**Crystals of space group R3m: maximum zone-centre phonon frequency without LO shift, volume per atom and formation energy**

Here the maximum zone-centre phonon frequency without LO shift, volume per atom and formation energy of 9 crystals of space group R3m are shown. Each value was calculated in VASP, with r2SCAN as the method.

```
crystal   max. phonon at Γ, no LO shift (cm⁻¹)  volume per atom (Å³)  formation energy (eV/atom)
InBN2                                   1162.5                10.591                      0.0304
AlBPN                                    836.9                11.459                     -0.4287
GaInCdO4                                 624.2                12.838                     -1.7426
B2SbAs                                   676.2                15.952                      0.1827
InBAs2                                   637.6                20.800                      0.1588
GaIn3As4                                 253.3                27.090                     -0.3862
Cd2BiCl                                  153.4                34.876                     -0.3213
HgCdTe2                                  139.6                35.408                     -0.3761
K4CdAsP                                  335.0                37.254                     -0.5089
```

The maximum zone-centre phonon frequency without LO shift ranges from 139.6 cm⁻¹ for HgCdTe2 to 1162.5 cm⁻¹ for InBN2. It can be seen that volume per atom and maximum zone-centre phonon frequency without LO shift mostly run in opposite directions: the crystals with a larger volume per atom usually have a lower maximum zone-centre phonon frequency without LO shift. Not all crystals follow the trend, as K4CdAsP and Cd2BiCl show. The volume per atom is larger for K4CdAsP (37.254 Å³ versus 34.876 Å³), but the maximum zone-centre phonon frequency without LO shift of K4CdAsP, 335.0 cm⁻¹, is higher than that of Cd2BiCl, 153.4 cm⁻¹. The table can be split into the 4 crystals that contain boron and the rest. The mean maximum zone-centre phonon frequency without LO shift is 828.3 cm⁻¹ for the first group and 301.1 cm⁻¹ for the second.